Calculated minimum direct gap, electron affinity and ionisation energy for films with (11-20) faces that contain phosphorus

Each row holds one of 15 films with (11-20) faces that contain phosphorus, with its minimum direct gap, electron affinity and ionisation energy as calculated by LDA in SIESTA 5.4.2. All structures use geometries that PBE relaxed beforehand.

| crystal | crystal structure | film | minimum direct gap (eV) | electron affinity (eV) | ionisation energy (eV) |
|---|---|---|---|---|---|
| In4AsP2N(11-20) | R3m | 10.2 Å | 0.44 | 4.68 | 5.117 |
| K4BeAsP(11-20) | R3m | 11.3 Å | 0.58 | 1.86 | 2.410 |
| Li2Zn2AsP(11-20) | R3m | 6.2 Å | 1.10 | 3.63 | 4.401 |
| In5AsP4(11-20) | R3m | 8.5 Å | 1.12 | 4.17 | 5.293 |
| Ga3SbAsP(11-20) | P3m1 | 8.2 Å | 1.13 | 4.03 | 4.967 |
| Al2InP2N(11-20) | P3m1 | 7.5 Å | 1.15 | 4.24 | 5.393 |
| CaHfPN(11-20) | R3m | 5.3 Å | 1.22 | 2.82 | 4.000 |
| Ga2In3AsP4(11-20) | R3m | 8.2 Å | 1.33 | 4.00 | 5.284 |
| AlIn2AsP2(11-20) | P3m1 | 8.3 Å | 1.42 | 4.02 | 5.361 |
| AlGaInP3(11-20) | P3m1 | 8.0 Å | 1.53 | 4.22 | 5.555 |
| Ga2AsP(11-20) | R3m | 8.0 Å | 1.55 | 4.11 | 5.243 |
| In3As2P(11-20) | P3m1 | 4.3 Å | 1.76 | 3.73 | 5.383 |
| Ga5SbAs2P2(11-20) | R3m | 4.1 Å | 1.76 | 3.86 | 5.420 |
| Al5As2P3(11-20) | R3m | 4.0 Å | 2.16 | 3.81 | 5.941 |
| AlP(11-20) | wurtzite | 3.9 Å | 2.36 | 3.78 | 5.914 |

In4AsP2N(11-20) shows the smallest minimum direct gap (0.44 eV), while AlP(11-20) shows the largest (2.36 eV). Crystals with a larger minimum direct gap mostly have a higher ionisation energy as well. Ga2AsP(11-20) breaks the pattern relative to Al2InP2N(11-20). Its minimum direct gap is larger (1.55 eV against 1.15 eV), while its ionisation energy is lower (5.243 eV against 5.393 eV). The minimum direct gap of CaHfPN(11-20) (1.22 eV) is larger than that of In4AsP2N(11-20) (0.44 eV), and still the ionisation energy of CaHfPN(11-20), 4.000 eV, is lower than the 5.117 eV of In4AsP2N(11-20). This pair also runs against the tendency. Averaged over the 3 crystals that contain nitrogen, the minimum direct gap comes to 0.94 eV. The other crystals give a mean of 1.48 eV.